**Mean nearest-neighbour distance, formation energy and effective electron mass for crystals of space group R-3m**

The table holds calculated mean nearest-neighbour distance, formation energy and effective electron mass. It covers 8 crystals of space group R-3m. The method is PBEsol, and the program is VASP 6.6.1. The mean atomic mass is not a result of the calculations. It follows from the formula.

```
crystal     mean atomic mass (u)  mean nearest-neighbour distance (Å)  formation energy (eV/atom)  electron mass (mₑ)
GaAuS2                        83                                2.315                      -0.406                 0.2
SrEu2P2O8                     45                                1.761                      -2.962                 1.4
YScAl2N4                      30                                2.164                      -1.506                 0.3
Sc3Al2N5                      26                                2.138                      -1.740                 0.3
Ca2Ga2HgO6                    47                                1.912                      -1.698                 0.2
RbIF2                         63                                2.264                      -1.909                 1.4
Cs2HF                         71                                3.024                      -1.434                 0.5
NaLiSb2F12                    31                                1.935                      -2.544                 0.9
```

A larger mean nearest-neighbour distance tends to go with a higher formation energy. RbIF2 and Ca2Ga2HgO6 are one exception to this. The mean nearest-neighbour distance of RbIF2 is larger (2.264 Å against 1.912 Å). Its formation energy is lower (-1.909 eV/atom against -1.698 eV/atom).